## Crystals of space group Fm-3m: band gaps

Listed here are band gaps for 9 crystals of space group Fm-3m. They were obtained from calculations with VASP 6.6.1 at the LDA+U level. The crystal structures had been relaxed with PBEsol before these calculations. Mean atomic masses follow from the formula of each crystal and are not results of the calculations.

| crystal | mean atomic mass (u) | band gap (eV) |
|---|---|---|
| BaSrHf2O6 | 67.79 | 3.5 |
| BaSrZr2O6 | 50.34 | 3.2 |
| Cs2NiF6 | 48.72 | 2.3 |
| Sr2ZnMoO6 | 43.26 | 2.5 |
| BaSrMn2O6 | 43.08 | 0.0 |
| Sr2CoMoO6 | 42.61 | 0.0 |
| Sr2MgMoO6 | 39.15 | 2.3 |
| Rb2NiF6 | 38.18 | 2.2 |
| K2NiF6 | 27.88 | 2.1 |

A higher mean atomic mass mostly goes with a larger band gap in this set. BaSrMn2O6 and Rb2NiF6 do not follow this tendency. BaSrMn2O6 has the higher mean atomic mass (43.08 u against 38.18 u), but its band gap (0.0 eV) is smaller than that of Rb2NiF6 (2.2 eV).